Calculated substitution energy and maximum gap near the Fermi level of bismuth-doped crystals

Each row of the table corresponds to one of 9 bismuth-doped crystals and gives its substitution energy and maximum gap near the Fermi level. The values were calculated with PBE using GPAW.

| crystal | crystal structure | defect | substitution energy (eV) | max. gap near the Fermi level (eV) |
|---|---|---|---|---|
| TeSe5 | P1 | Bi-doped, cell of 30 atoms | 0.1 | 0.468 |
| CoCl2 | I-42d | Bi-doped, cell of 30 atoms | 0.4 | 0.739 |
| CdTe | C2 | Bi-doped, −1.5% biaxial strain in the (10-10) plane, cell of 24 atoms | 1.3 | 0.340 |
| Ni2SiO4 | spinel | Bi-doped, cell of 28 atoms | 1.5 | 0.868 |
| MnZn2Te3 | Imm2 | Bi-doped, cell of 36 atoms | 1.9 | 0.723 |
| BaMgSe2 | R-3m | Bi-doped, cell of 28 atoms | 3.1 | 0.719 |
| SrTi2PbO6 | P4mm | Bi-doped, cell of 40 atoms | 4.9 | 2.197 |
| CaMgF4 | P4/mmm | Bi-doped, cell of 24 atoms | 7.8 | 4.642 |
| ZrHfO4 | Pban | Bi-doped, cell of 24 atoms | 8.1 | 3.276 |

Of all entries, Bi-doped CaMgF4 has the largest maximum gap near the Fermi level, at 4.642 eV, while Bi-doped CdTe has the smallest maximum gap near the Fermi level, at 0.340 eV. In general, the maximum gap near the Fermi level follows the substitution energy: where the substitution energy is higher, the maximum gap near the Fermi level is usually larger too. Set against Bi-doped CoCl2, Bi-doped BaMgSe2 breaks the pattern: with 3.1 eV its substitution energy is higher than the 0.4 eV of Bi-doped CoCl2, but with 0.719 eV its maximum gap near the Fermi level is smaller than the 0.739 eV of Bi-doped CoCl2. The 3 crystals that contain tellurium have a mean maximum gap near the Fermi level of 0.510 eV, compared with 2.074 eV for the rest.

The energies listed for the defects assume that the defects are neutral and that atoms are exchanged with the pure elements.